The table below lists the mean nearest-neighbour distance, density and band gap of 13 crystals of space group I-4 that contain boron, calculated with PBEsol in VASP. It should be kept in mind that the mean atomic mass follows from the formula and is therefore not an outcome of the calculations. It is generally the case that PBEsol yields band gaps smaller than those obtained by measurement.

```
crystal    mean nearest-neighbour distance (Å)  mean atomic mass (u)  density (g/cm³)  band gap (eV)
BPO4                                    1.4779                 17.63            2.738           7.31
LiGeBO4                                 1.5908                 22.05            3.649           4.63
Al2GaBN4                                1.7256                 23.82            4.218           2.99
BAsO4                                   1.5128                 24.95            3.570           4.38
BPS4                                    1.9459                 28.34            2.543           2.22
AgSiBO4                                 1.6235                 30.11            4.485           2.43
AgGeBO4                                 1.6402                 36.47            5.117           1.56
AlIn2BN4                                1.7829                 40.43            6.042           1.43
AgSnBO4                                 1.6674                 43.06            5.418           0.49
Fe2NiB                                  2.0918                 45.30            8.226           0.00
AgPbBO4                                 1.6818                 55.70            6.729           0.00
LiGeBSe4                                2.1759                 58.04            4.356           1.76
AlAu2BSe4                               2.2438                 93.45            7.346           0.26
```

The density ranges from 2.543 g/cm³ for BPS4 to 8.226 g/cm³ for Fe2NiB. A tendency can be observed for the band gap to be smaller in crystals whose density is higher, though not without exceptions. LiGeBO4 departs from this tendency: its density is higher than that of BPS4 (3.649 g/cm³ against 2.543 g/cm³), yet its band gap is larger (4.63 eV against 2.22 eV). The density increases monotonically along AgSiBO4 4.485 g/cm³, AgGeBO4 5.117 g/cm³, AgSnBO4 5.418 g/cm³, AgPbBO4 6.729 g/cm³, a series in which one element descends a group of the periodic table.